Crystals of space group C2: volume per atom, transverse speed of sound, longitudinal speed of sound and shear modulus

The table lists the volume per atom, transverse speed of sound, longitudinal speed of sound and shear modulus of 11 crystals of space group C2, calculated with MACE-MPA-0 in MACE.

| crystal | volume per atom (Å³) | transverse speed of sound (km/s) | longitudinal speed of sound (km/s) | shear modulus (GPa) |
|---|---|---|---|---|
| Ta3NbGa4O16 | 11.020 | 3.23 | 6.2 | 76.69 |
| Mg3ZnGe4O12 | 11.409 | 3.68 | 6.6 | 61.14 |
| MgZn2CdO4 | 14.030 | 2.34 | 5.2 | 26.91 |
| Al8Cu3Rh | 15.073 | 2.99 | 6.1 | 41.82 |
| Si3C2O10 | 15.642 | 3.70 | 5.8 | 26.01 |
| ZrHf5O2 | 17.312 | 2.26 | 4.6 | 61.99 |
| Tl3Cu5O4 | 18.965 | 0.72 | 2.2 | 3.77 |
| Na3Al2AgB2S8 | 19.555 | 2.77 | 5.4 | 20.69 |
| Al2Cu2SeS3 | 19.627 | 2.80 | 5.5 | 29.49 |
| Al8Sb4As3P | 25.836 | 2.81 | 5.2 | 30.39 |
| K6TaNbSe16 | 31.594 | 1.26 | 2.4 | 6.17 |

Crystals with a higher transverse speed of sound mostly have a higher longitudinal speed of sound as well. Si3C2O10 goes against this: its transverse speed of sound is higher than that of Ta3NbGa4O16 (3.70 km/s against 3.23 km/s), yet its longitudinal speed of sound is lower (5.8 km/s against 6.2 km/s). The longitudinal speed of sound ranges from 2.2 km/s for Tl3Cu5O4 to 6.6 km/s for Mg3ZnGe4O12.

Such calculations cannot tell whether each of these crystals can be made. Some exist only on paper.